For 7 films that contain platinum, the work function and surface energy were calculated with r2SCAN using VASP 6.6.1, and the table gives the results.

```
crystal           crystal structure   film  work function (eV)  surface energy (J/m²)
NbPt8(001)                   I4/mmm  7.8 Å                 5.3                  2.311
Pt3O4(111)                    Pm-3n  8.1 Å                 5.5                  1.709
CdPt3(111)               Cu3Au type  4.6 Å                 5.0                  1.430
Pt4B(0001)                     R-3m  5.3 Å                 5.4                  1.288
PtSn(10-10)               NiAs type  7.1 Å                 4.5                  1.017
Cs2PdPt2Se4(110)               Fmmm  8.6 Å                 4.3                  0.823
LiCdPtSn(110)                 F-43m  6.9 Å                 4.2                  0.758
```

Where the work function is larger, the surface energy is usually higher too. Compare Pt3O4(111) with NbPt8(001): the work function is 5.5 eV against 5.3 eV, while the surface energy is 1.709 J/m² against 2.311 J/m², so Pt3O4(111) has the lower surface energy despite the larger work function.